The table below lists the longitudinal speed of sound and elastic constant C44 of 19 crystals that contain bismuth, all of which I calculated with PET-OMAD-S in UPET.

\begin{tabular}{lrrr}
\hline
crystal & structure & longitudinal speed of sound (km/s) & C44 (GPa) \\
\hline
CsMgBi & P4/nmm & 2.4 & 8 \\
TiCdBi2 & R3m & 2.5 & 13 \\
TlBiTeSe & R3m & 2.7 & 29 \\
LiBiTe2 & R-3m & 2.8 & 19 \\
KMgBi & P4/nmm & 2.8 & 10 \\
Ag6BiPS6 & R3 & 2.8 & 9 \\
BaAgBi & P6\_3/mmc & 2.9 & 20 \\
Au2SnBi & P-6m2 & 3.0 & 19 \\
Zn2SiSnBi4 & I-4 & 3.0 & 23 \\
PtBi2 & Pa-3 & 3.0 & 27 \\
InNiBi & half-Heusler & 3.5 & 22 \\
YBi & rock salt & 3.5 & 20 \\
Mg3Bi & Cu3Au type & 3.5 & 13 \\
MgPdBi & half-Heusler & 3.6 & 26 \\
Ca2Mg4Bi3P & P3m1 & 3.7 & 29 \\
Al2GaBiAs2 & P3m1 & 4.1 & 25 \\
Sr6BiAsN2 & Fm-3m & 4.3 & 39 \\
Sr6BiPN2 & Fm-3m & 4.5 & 39 \\
ScAl2BiN4 & R-3m & 7.2 & 115 \\
\hline
\end{tabular}

Where one crystal has a higher longitudinal speed of sound than another, its elastic constant C44 is usually higher too. The elastic constant C44 of Mg3Bi is lower than that of TlBiTeSe (13 GPa against 29 GPa), even though Mg3Bi has the higher longitudinal speed of sound (3.5 km/s against 2.7 km/s). Averaged over the 3 crystals that contain nitrogen, the elastic constant C44 comes to 64 GPa, against 20 GPa for the rest.

Some of these crystals exist only on paper, and calculations like these do not show whether all of them can be made.